The table holds calculated change in volume per atom, distance to the site's neighbours and substitution energy. It covers 12 point defects in crystals that contain germanium. The calculations used PET-OMAD-S in UPET 0.3.1.

| crystal | crystal structure | defect | change in volume (%) | mean distance to neighbours (Å) | substitution energy (eV) |
|---|---|---|---|---|---|
| Ba3Al3SiGe2 | R32 | As-doped, cell of 36 atoms | -0.1 | 2.539 | -0.655 |
| Ge11Sn5 | Pmm2 | Ga-doped, cell of 32 atoms | -1.6 | 2.465 | -0.086 |
| Ge7Sn | R3m | Ga-doped, cell of 32 atoms | -0.3 | 2.439 | -0.066 |
| TaGe2B | P3m1 | Ga-doped, cell of 36 atoms | -0.1 | 2.195 | -0.043 |
| Si3GeSnC3 | P3m1 | Ga-doped, cell of 32 atoms | 0.1 | 1.916 | 0.111 |
| Ge | P6_3/mmc | P-doped, cell of 36 atoms | -0.4 | 2.418 | 0.306 |
| Ni4Si3Ge | R3 | As-doped, cell of 32 atoms | 0.8 | 2.505 | 0.650 |
| Si4Ge | R-3m | Al-doped, cell of 30 atoms | 0.7 | 2.415 | 0.682 |
| SiGe2 | I-4m2 | Sb-doped, cell of 30 atoms | 1.9 | 2.627 | 0.735 |
| SiGe | Imm2 | Sb-doped, −1% biaxial strain in the (001) plane, cell of 32 atoms | 1.0 | 2.592 | 0.752 |
| Ge6SnC | P3m1 | Sb-doped, cell of 32 atoms | 0.6 | 2.339 | 0.964 |
| Si3GeC4 | P3m1 | B-doped, cell of 32 atoms | 1.4 | 1.931 | 1.833 |

The substitution energy and the change in volume per atom tend to rise together. A higher substitution energy usually comes with a larger change in volume per atom. Compare P-doped Ge and As-doped Ba3Al3SiGe2. The substitution energy of P-doped Ge is higher: 0.306 eV against -0.655 eV. But its change in volume per atom is smaller: -0.4 % against -0.1 %. Of all entries, Sb-doped SiGe2 has the largest change in volume per atom: 1.9 %. At the other end is Ga-doped Ge11Sn5, with -1.6 %. Of the crystals listed, 7 contain silicon. Mean change in volume per atom: 0.8 %. Mean for the remainder: -0.4 %. All defects carry no charge. Energies are given for exchange of atoms with the pure elements.